Using CHGNet 0.3.0+D3(BJ) in the chgnet package, we computed the density and mean nearest-neighbour distance of 11 crystals that contain indium. The table summarizes these results. Unlike the other columns, the mean atomic mass comes from the formula.

| crystal | structure | mean atomic mass (u) | density (g/cm³) | mean nearest-neighbour distance (Å) |
|---|---|---|---|---|
| Ba3In2O6 | I4/mmm | 67 | 6.305 | 2.266 |
| AlInO3 | Imma | 38 | 6.226 | 1.950 |
| Sc3In5N8 | Cmm2 | 51 | 5.582 | 2.136 |
| InSe | R3m | 97 | 5.528 | 2.663 |
| GaInSe2 | Pm | 86 | 5.474 | 2.477 |
| YAl2In2N5 | Cm | 44 | 5.326 | 1.987 |
| CuInS2 | I-42d | 61 | 4.860 | 2.332 |
| InS | P6_3/mmc | 73 | 4.677 | 2.541 |
| GaInS2 | P-3m1 | 62 | 4.433 | 2.447 |
| Cs2InBiBr6 | Fm-3m | 107 | 4.311 | 3.139 |
| Cs2ScInBr6 | Fm-3m | 91 | 3.891 | 2.986 |

- The mean nearest-neighbour distance reaches its maximum of 3.139 Å for Cs2InBiBr6. Its minimum, 1.950 Å, belongs to AlInO3.
- We observe a positive trend between the mean atomic mass and the mean nearest-neighbour distance. Exceptions may occur.
- Compare Ba3In2O6 with CuInS2. The mean atomic mass is higher for Ba3In2O6 (67 u against 61 u). The mean nearest-neighbour distance is smaller for Ba3In2O6 (2.266 Å against 2.332 Å).